### Crystals of space group R-3m: calculated minimum direct gaps

Calculations with GLLB-SC, run in GPAW, gave the minimum direct gaps of 8 crystals of space group R-3m, which are listed in the table. All structures used here had first been relaxed with PBEsol. The mean atomic mass in the table was not a result of the calculations but followed from the formula of each crystal.

| crystal | minimum direct gap (eV) | mean atomic mass (u) |
|---|---|---|
| LiAlO2 | 10.254 | 16 |
| ZnSiN2 | 4.449 | 30 |
| NaRhO2 | 2.809 | 39 |
| InAlN2 | 3.587 | 42 |
| LiInCl4 | 4.391 | 44 |
| NaYSe2 | 4.424 | 67 |
| Ba2PI | 2.799 | 108 |
| Pb2SeS | 0.837 | 131 |

Across the table, the mean atomic mass was generally lower for crystals whose minimum direct gap was larger. Comparing NaYSe2 with NaRhO2 went against the tendency: the minimum direct gap of NaYSe2 was larger (4.424 eV against 2.809 eV), yet its mean atomic mass was higher (67 u against 39 u). A nearly equal minimum direct gap did not mean a similar mean atomic mass: NaRhO2 (2.809 eV) and Ba2PI (2.799 eV) gave a mean atomic mass of 39 u and 108 u, respectively. LiAlO2 gave the largest minimum direct gap of all the crystals listed (10.254 eV), and Pb2SeS gave the smallest minimum direct gap (0.837 eV).